Crystals that contain nitrogen compared by maximum atomic spin moment, density and volume per atom

The table below lists the maximum atomic spin moment, density and volume per atom of 9 crystals that contain nitrogen, as calculated with PBE in the unnamed code.

```
crystal              max. spin moment of an atom (μB)  density (g/cm³)  volume per atom (Å³)
Zr2TiCrN4 (P2/m)                                1.835            6.591                  10.7
TiTaN2 (Pmm2)                                   0.002           10.241                  10.4
Hf2TiVN4 (P2/m)                                 1.177           10.012                  10.6
HfVN2 (Ama2)                                    0.457           10.360                  10.3
Fe14CoNiN4 (I4/mmm)                             2.967            7.367                  10.8
Cd2Co3Cu3N2 (P-4m2)                             0.946            8.658                  11.9
MnFe7N2 (P4/mmm)                                3.608            7.157                  11.0
Fe4N (Pm-3m)                                    2.990            7.258                  10.9
Ti2TaMoCN3 (P3m1)                               0.321            8.486                  10.4
```

As a rule, though with some exceptions, the crystals with a higher density are those with a smaller maximum atomic spin moment. Hf2TiVN4 departs from this trend. Its density is higher than that of Ti2TaMoCN3 (10.012 g/cm³ against 8.486 g/cm³), yet its maximum atomic spin moment is larger (1.177 μB against 0.321 μB). A mean maximum atomic spin moment of 3.188 μB is found for the 3 crystals that contain iron, as against 0.790 μB for the rest of the table. Of the crystals listed, MnFe7N2 has the largest maximum atomic spin moment, at 3.608 μB, and TiTaN2 the smallest maximum atomic spin moment, at 0.002 μB.

Whether all of these crystals can actually be made is not something calculations of this kind reveal, and several exist only on paper.